Computed volume per atom, density of states near the Fermi level and formation energy in crystals of three elements

For this exercise I calculated the volume per atom, density of states near the Fermi level and formation energy of 6 crystals of three elements with OFR2, running VASP, and collected the results in the table below. The formula alone fixes the mean atomic mass, so this column does not depend on the calculations.

```
crystal  structure  mean atomic mass (u)  volume per atom (Å³)  DOS within 0.2 eV of the Fermi level (states/eV per atom)  formation energy (eV/atom)
BaMgAl3      I-4m2                    49                  24.6                                                      0.358                       -0.25
LuPd2Sn    Heusler                   127                  18.2                                                      0.431                       -0.86
ZrHf2N        Cmmm                   116                  17.3                                                      0.441                       -1.08
Zr2TiIn     P4/mmm                    86                  20.9                                                      0.952                       -0.18
Zr2TiAl     P4/mmm                    64                  19.5                                                      1.064                       -0.20
Zr2TiZn     P4/mmm                    74                  19.1                                                      1.162                       -0.12
```

The largest volume per atom in the table belongs to BaMgAl3 (24.6 Å³), the smallest to ZrHf2N (17.3 Å³). A higher mean atomic mass tends to come with a smaller volume per atom here, although the pattern is not strict. There are exceptions, such as LuPd2Sn and ZrHf2N: LuPd2Sn has the higher mean atomic mass (127 u against 116 u), yet its volume per atom is larger (18.2 Å³ against 17.3 Å³).